**The band gaps of crystals that contain oxygen**

For 9 crystals that contain oxygen I calculated the band gaps with PBE0+D3(BJ), using the unnamed code, and the following table sets out the results. These values rest on structures that had already been relaxed, using PBE rather than the present method. The mean atomic mass in the table is not a result of the calculations. It follows directly from the formula.

```
crystal            mean atomic mass (u)  band gap (eV)
In2O3 (C2/m)                         56           2.95
SrCaSn2O6 (Pmm2)                     46           3.41
MgZn3O4 (P3m1)                       36           3.53
MgZnO2 (Pmn2_1)                      30           4.04
Ta2O5 (Cmmm)                         63           4.35
Zn2Al3InO8 (Cm)                      32           4.58
LaYAl2O6 (P4/mmm)                    38           5.30
SiGeO4 (P2_1/c)                      27           5.37
SrCaHf2O6 (Pmm2)                     58           6.08
```

At one end of the range in band gap stands SrCaHf2O6 with 6.08 eV, at the other In2O3 with 2.95 eV. Knowing the band gap of a crystal in this table tells us little about its mean atomic mass.